Crystals that contain lutetium: shear modulus, heat capacity at 300 K, Grüneisen parameter and volume per atom

Below are 8 crystals that contain lutetium with their shear modulus, heat capacity at 300 K, Grüneisen parameter and volume per atom. We computed them with PET-OMAD-S, using UPET 0.3.1.

```
crystal             shear modulus (GPa)  isobaric heat capacity at 300 K (J/(K·mol of atoms))  Grüneisen parameter at 300 K  volume per atom (Å³)
LuTiH4 (P4/mmm)                      58                                                  10.0                          1.11                  8.40
LuOF (R-3m)                          99                                                  21.7                          1.58                 12.70
Lu3InC (Pm-3m)                       66                                                  23.2                          1.28                 21.06
Lu3PbC (Pm-3m)                       60                                                  23.3                          1.34                 21.25
LuZrRu2 (Heusler)                    68                                                  24.2                          1.74                 17.21
LuIn3 (Cu3Au type)                   20                                                  25.1                          1.67                 23.22
LuPd (CsCl type)                     35                                                  25.4                          2.28                 19.57
LuAu (CsCl type)                     34                                                  25.4                          2.24                 21.23
```

Crystals with a larger Grüneisen parameter mostly have a higher heat capacity at 300 K as well. Compare LuOF and Lu3InC. LuOF has a larger Grüneisen parameter (1.58, against 1.28 for Lu3InC), but a lower heat capacity at 300 K (21.7 J/(K·mol of atoms), against 23.2 J/(K·mol of atoms)).